**Calculated product of resistivity and mean free path, volume per atom, c-axis Drude plasma energy and c-axis phonon-limited resistivity at 300 K of crystals of space group I4/mmm**

The table below lists the product of resistivity and mean free path, volume per atom, c-axis Drude plasma energy and c-axis phonon-limited resistivity at 300 K of 8 crystals of space group I4/mmm, all calculated with PBEsol in the unnamed code.

```
crystal,resistivity × mean free path (×10⁻¹⁶ Ω m²),volume per atom (Å³),c-axis Drude plasma energy (eV),c-axis phonon-limited resistivity at 300 K (μΩ cm)
YRh2Si2,15.198,15.97,5.29,11.1
Al3Os2,14.978,13.62,2.57,42.5
NbNi3,13.219,11.91,3.43,16.9
LaAl4,12.673,20.76,5.54,16.5
YOs2Si2,11.150,16.41,5.74,12.5
InNi3,9.179,12.47,4.99,7.0
CuPd2,7.266,13.53,5.62,6.7
PdPt2,4.039,14.84,7.64,9.0
```

In most cases a larger product of resistivity and mean free path goes with a higher c-axis phonon-limited resistivity at 300 K. One exception concerns YRh2Si2 and NbNi3. The product of resistivity and mean free path is larger for YRh2Si2 (15.198 ×10⁻¹⁶ Ω m²) than for NbNi3 (13.219 ×10⁻¹⁶ Ω m²), while the c-axis phonon-limited resistivity at 300 K of YRh2Si2, at 11.1 μΩ cm, is lower than that of NbNi3, at 16.9 μΩ cm.